## Calculated ionisation energy and maximum atomic spin moment of films that contain oxygen

Here we look at 8 films that contain oxygen. For each one, r2SCAN calculations in VASP gave the ionisation energy and maximum atomic spin moment shown in the table. Before these calculations, the structures had been relaxed with a different method, PBE.

| crystal | crystal structure | film | ionisation energy (eV) | max. spin moment of an atom (μB) |
|---|---|---|---|---|
| YCrO3(100) | Pnma | 8.4 Å | 4.7 | 2.826 |
| GdO(110) | zinc blende | 7.6 Å | 3.1 | 6.832 |
| Li2CuO2(010) | Immm | 3.7 Å | 3.5 | 0.608 |
| Sr2MnO4(001) | I4/mmm | 18.8 Å | 3.8 | 2.763 |
| NbVO4(100) | I-4m2 | 3.9 Å | 5.2 | 1.747 |
| CaMnO3(100) | Pnma | 8.0 Å | 6.1 | 2.852 |
| VO2(001) | rutile | 4.3 Å | 5.3 | 0.919 |
| BaFe2P2O8(100) | P-1 | 8.1 Å | 4.4 | 3.639 |

Knowing the ionisation energy of a crystal here tells you little about its maximum atomic spin moment. Start with the extremes: the ionisation energy is highest for CaMnO3(100), at 6.1 eV, and lowest for GdO(110), at 3.1 eV.